**Crystals that contain carbon: density and volume per atom**

Table entries give the density and volume per atom for 15 crystals that contain carbon. These values come from PBE+D3(BJ) calculations carried out in VASP. Mean atomic masses are taken from the formula of each crystal.

```
crystal	density (g/cm³)	volume per atom (Å³)	mean atomic mass (u)
Be3CS (P3m1)	2.3	10.146	14.2
VPC2 (P6_3mc)	4.3	10.279	26.5
Al4C3 (R-3m)	3.3	10.319	20.6
Si3GeC2O4 (C2)	3.7	11.088	24.5
TaPC2 (R3m)	8.5	11.522	59.0
TaPC2 (P6_3mc)	8.5	11.551	59.0
As2CO5 (Imm2)	4.3	11.627	30.2
V2CO2 (I-4m2)	4.1	11.907	29.2
Ga2CO (R3m)	5.5	12.557	41.9
Al4SnC2 (R3m)	3.9	15.155	35.8
FeRuTeC (Pmn2_1)	7.9	15.577	74.1
CuSe2C2N2 (P-1)	3.5	18.446	39.1
TaBiC2 (R3m)	9.3	18.520	103.5
SiPbCS (R3m)	5.3	21.715	69.8
La2C2IBr (Cm)	5.4	26.284	84.8
```

The table shows a tendency for the mean atomic mass to grow as the volume per atom grows. Al4SnC2 and TaPC2 (R3m) run against this tendency. Al4SnC2 has the larger volume per atom (15.155 Å³ against 11.522 Å³), yet its mean atomic mass is lower (35.8 u against 59.0 u). CuSe2C2N2 and TaBiC2 have nearly the same volume per atom, at 18.446 Å³ and 18.520 Å³. Their mean atomic masses, however, differ clearly: 39.1 u and 103.5 u.